Computed band gap, mean nearest-neighbour distance and effective electron mass for crystals that contain silver

Here we look at 13 crystals that contain silver. For each one, r2SCAN calculations in the unnamed code gave the band gap, mean nearest-neighbour distance and effective electron mass shown in the table.

<table>
<tr><th>crystal</th><th>band gap (eV)</th><th>mean nearest-neighbour distance (Å)</th><th>electron mass (mₑ)</th></tr>
<tr><td>Na4Ag3AuTe2Se2 (Fmm2)</td><td>0.355</td><td>2.8894</td><td>0.091</td></tr>
<tr><td>MgAg2SnTe3S (Cc)</td><td>0.386</td><td>2.6048</td><td>0.115</td></tr>
<tr><td>ZnAg2GeTe2Se2 (P1)</td><td>0.544</td><td>2.5253</td><td>0.079</td></tr>
<tr><td>NbAgS3 (R3c)</td><td>0.600</td><td>2.3561</td><td>0.716</td></tr>
<tr><td>InAgS2 (I4/mcm)</td><td>0.803</td><td>2.6408</td><td>0.136</td></tr>
<tr><td>Ag2SiTe3 (Cmc2_1)</td><td>0.818</td><td>2.5960</td><td>0.126</td></tr>
<tr><td>Al2CuAgTe4 (I-42m)</td><td>1.008</td><td>2.6181</td><td>0.143</td></tr>
<tr><td>SrAgBiSe3 (P2_1/m)</td><td>1.158</td><td>2.8599</td><td>0.280</td></tr>
<tr><td>GaAg2BTeSe3 (P1)</td><td>1.250</td><td>2.2960</td><td>0.128</td></tr>
<tr><td>BeAg2GeS4 (I-4)</td><td>1.963</td><td>2.2409</td><td>0.239</td></tr>
<tr><td>CsAgMoS4 (F-43m)</td><td>2.066</td><td>2.5461</td><td>1.458</td></tr>
<tr><td>LiTa2AgO6 (R3)</td><td>2.793</td><td>1.9927</td><td>1.043</td></tr>
<tr><td>LiAgCl2 (Pmn2_1)</td><td>2.874</td><td>2.4052</td><td>0.444</td></tr>
</table>

Crystals with a larger band gap mostly have a larger effective electron mass as well. One pair that goes against it is GaAg2BTeSe3 (band gap 1.250 eV, effective electron mass 0.128 mₑ) and NbAgS3 (band gap 0.600 eV, effective electron mass 0.716 mₑ). GaAg2BTeSe3 has the larger band gap, yet its effective electron mass is smaller. The effective electron mass ranges from 0.079 mₑ for ZnAg2GeTe2Se2 up to 1.458 mₑ for CsAgMoS4. Averaged over the 6 crystals that contain tellurium, the effective electron mass is 0.114 mₑ. The remaining crystals average 0.617 mₑ.